Calculated mean nearest-neighbour distance, density and maximum zone-centre phonon frequency without LO shift of crystals of three elements

The mean nearest-neighbour distance, density and maximum zone-centre phonon frequency without LO shift shown below were computed for 14 crystals of three elements using SevenNet-0 in SevenNet 0.13.0. Note that the mean atomic mass is determined by the composition, not by the calculations.

| crystal | structure | mean nearest-neighbour distance (Å) | density (g/cm³) | max. phonon at Γ, no LO shift (cm⁻¹) | mean atomic mass (u) |
|---|---|---|---|---|---|
| SmB5P | P4mm | 1.8524 | 4.82 | 1272 | 34 |
| MgGeP2 | I-42d | 2.4093 | 2.92 | 332 | 40 |
| InCuO2 | R-3m | 1.9386 | 6.15 | 643 | 53 |
| ZrNb3N4 | P-6m2 | 2.2307 | 7.89 | 595 | 53 |
| LuNbO4 | Cmmm | 2.0422 | 6.99 | 744 | 55 |
| GaIn2N3 | Imm2 | 2.0467 | 6.48 | 558 | 57 |
| Nb2SiS | Imm2 | 2.5649 | 6.19 | 360 | 61 |
| WMoSi4 | Cmmm | 2.6090 | 7.94 | 362 | 65 |
| Zr2SeN | P4/mmm | 2.5175 | 7.01 | 331 | 69 |
| FeNi6Pt | P4/mmm | 2.4924 | 10.84 | 255 | 75 |
| Ba3SeO2 | P-3m1 | 2.9260 | 5.48 | 308 | 87 |
| RbCdBr3 | P6_3mc | 3.0226 | 4.09 | 168 | 88 |
| CeTeO | half-Heusler | 2.9039 | 6.25 | 194 | 95 |
| Sc2GeTe4 | I-4m2 | 2.9095 | 5.39 | 175 | 96 |

A larger mean nearest-neighbour distance generally goes along with a lower maximum zone-centre phonon frequency without LO shift in this set. Among the departures from this tendency is WMoSi4. Its mean nearest-neighbour distance of 2.6090 Å exceeds the 2.4924 Å of FeNi6Pt, whereas its maximum zone-centre phonon frequency without LO shift (362 cm⁻¹) is higher than the 255 cm⁻¹ found for FeNi6Pt. A second exception concerns Ba3SeO2 and CeTeO. Although Ba3SeO2 has the larger mean nearest-neighbour distance (2.9260 Å against 2.9039 Å), its maximum zone-centre phonon frequency without LO shift is higher than that of CeTeO (308 cm⁻¹ against 194 cm⁻¹). Of all entries, SmB5P shows the highest maximum zone-centre phonon frequency without LO shift and RbCdBr3 the lowest.